Runs with SevenNet-l3i5 in SevenNet give the Young's modulus, lattice parameter a and elastic constant C11 of 15 crystals of the CsCl type shown below.

| crystal | Young's modulus (GPa) | a (Å) | C11 (GPa) |
|---|---|---|---|
| NiB | 62.9 | 2.4816 | 370 |
| TiRu | 185.1 | 3.0842 | 353 |
| VMn | 137.2 | 2.8752 | 298 |
| GaRu | 97.3 | 3.0348 | 266 |
| AlCo | 224.6 | 2.8545 | 258 |
| AlIr | 119.0 | 3.0170 | 253 |
| AlRh | 134.3 | 3.0057 | 224 |
| CoSn | 72.3 | 3.1551 | 173 |
| HfCu | 93.2 | 3.2355 | 161 |
| TiCu | 89.7 | 3.0794 | 149 |
| InPd | 21.6 | 3.3090 | 115 |
| MgAu | 26.2 | 3.3083 | 87 |
| MgAg | 37.1 | 3.3358 | 70 |
| SrHg | 38.9 | 4.0225 | 48 |
| LiMg | 22.3 | 3.4295 | 30 |

- Of all entries, NiB has the highest elastic constant C11, 370 GPa, and LiMg the lowest, 30 GPa.
- As a rule, where the lattice parameter a is larger, the elastic constant C11 is lower.
- Not every pair follows the rule. The lattice parameter a of TiRu is larger than that of AlRh, 3.0842 Å against 3.0057 Å, yet its elastic constant C11, 353 GPa, is higher than that of AlRh, 224 GPa.
- The mean elastic constant C11 is 62 GPa for the 3 crystals that contain magnesium and 222 GPa for all others.